Poisson's ratio, formation energy and Debye temperature of crystals that contain manganese

Table 1 lists the Poisson's ratio, formation energy and Debye temperature of 11 crystals that contain manganese, calculated at the PET-OMat-S level with UPET 0.3.1.

```
crystal	structure	Poisson's ratio	formation energy (eV/atom)	elastic Debye temperature (K)
Mn2Pt	Immm	0.3467	-0.167	314.41
Mn2CrSn	Heusler	0.0888	0.186	314.95
CaMnSeS	Cm	0.2963	-1.232	321.78
MnFeNi2Pt4	I4/mmm	0.2417	-0.270	336.90
Mn2Co2SbAs	P-4m2	0.3128	-0.152	363.69
Mn6FePtN2	P4/mmm	0.2597	-0.283	369.57
MnFe6Pt	P4/mmm	0.3090	0.006	378.52
MnFe2Ni3	P2/m	0.2633	-0.037	417.41
MnFe	CsCl type	0.3374	0.078	466.88
MgMnZnN3	Cc	0.3263	-0.353	511.70
Mn2AlP	P2_1	0.2102	-0.418	572.99
```

Comparing the Debye temperature with the formation energy across the table reveals no clear trend. The formation energy ranges from −1.232 eV/atom for CaMnSeS to 0.186 eV/atom for Mn2CrSn.